Calculated degree of spin polarisation near the Fermi level and net spin moment per atom of crystals that contain platinum

We calculated the degree of spin polarisation near the Fermi level and net spin moment per atom of 16 crystals that contain platinum with AM05, using SIESTA, and collected the results in the table below. All calculations start from structures relaxed with PBEsol.

```
crystal       structure  degree of spin polarisation (%)  net moment per atom (μB)
VPdPt2Si2Ge2         Pm                              1.4                      0.07
MnFeCo3Pt3         P4mm                              4.6                      1.39
Mn2Ni5Pt         P4/mmm                             16.1                      1.11
MnCo2Ni4Pt         Pmm2                             19.6                      1.01
Mn5Ni2Pt3        P4/mmm                             30.8                      2.13
MnFe2Ni5Pt2        P4mm                             33.3                      1.18
Fe3Ni2Pt           Cmmm                             40.8                      1.61
Fe3NiPt            P4mm                             44.9                      1.81
Fe2PdPt            Pmmm                             47.4                      1.63
Fe5Ni2Pt3        P4/mmm                             49.6                      1.62
FeCo2Pt            Pmm2                             55.0                      1.56
Fe2Ni3Pt3          P4mm                             55.6                      1.14
Fe3Co4Pt         P4/mmm                             57.6                      1.91
Co2NiPt          I4/mmm                             68.6                      1.12
Co5Ni2Pt3        P4/mmm                             70.9                      1.11
Co2Ni5Pt         P4/mmm                             75.3                      0.89
```

Of all the crystals listed, Mn5Ni2Pt3 has the largest net spin moment per atom at 2.13 μB, while VPdPt2Si2Ge2 has the smallest at 0.07 μB. In this table there is no clear relation between the degree of spin polarisation near the Fermi level and the net spin moment per atom. Among the 9 crystals that contain iron, the mean net spin moment per atom comes to 1.54 μB. The other crystals reach a mean of 1.06 μB.